Crystals of four elements: maximum atomic spin moments

This table gives calculated maximum atomic spin moments of 12 crystals of four elements. The calculations were done with r2SCAN in VASP 6.6.1. The calculations start from structures that had already been relaxed with PBE+U. The mean atomic masses were not computed but derived from the formulas.

\begin{tabular}{lrrr}
\hline
crystal & structure & max. spin moment of an atom (μB) & mean atomic mass (u) \\
\hline
Ba2LuVO6 & Fm-3m & 0.0 & 59.66 \\
La2V3Cu2O10 & I4/mmm & 1.1 & 42.22 \\
K2NiAgF6 & Fm-3m & 1.5 & 35.87 \\
Li2VMo2O8 & P1 & 1.9 & 29.59 \\
NaAlCoF6 & P321 & 2.8 & 24.77 \\
Li6MnCr2F18 & P-3m1 & 2.8 & 20.09 \\
LiCoCu2F7 & C2/c & 2.9 & 29.63 \\
TaFe2Ag3O6 & C2/m & 3.7 & 59.35 \\
ScMnCd3O6 & R-3c & 3.7 & 48.47 \\
Li2V3FeO8 & Cmc2\_1 & 4.1 & 25.04 \\
CaMnGeO4 & Pnma & 4.6 & 33.09 \\
CaMnZnF6 & P-31c & 4.6 & 30.49 \\
\hline
\end{tabular}

Knowing the mean atomic mass of a crystal in this table says little about its maximum atomic spin moment. The mean atomic mass hardly separates Ba2LuVO6 (59.66 u) from TaFe2Ag3O6 (59.35 u), while the maximum atomic spin moment does, with 0.0 μB against 3.7 μB.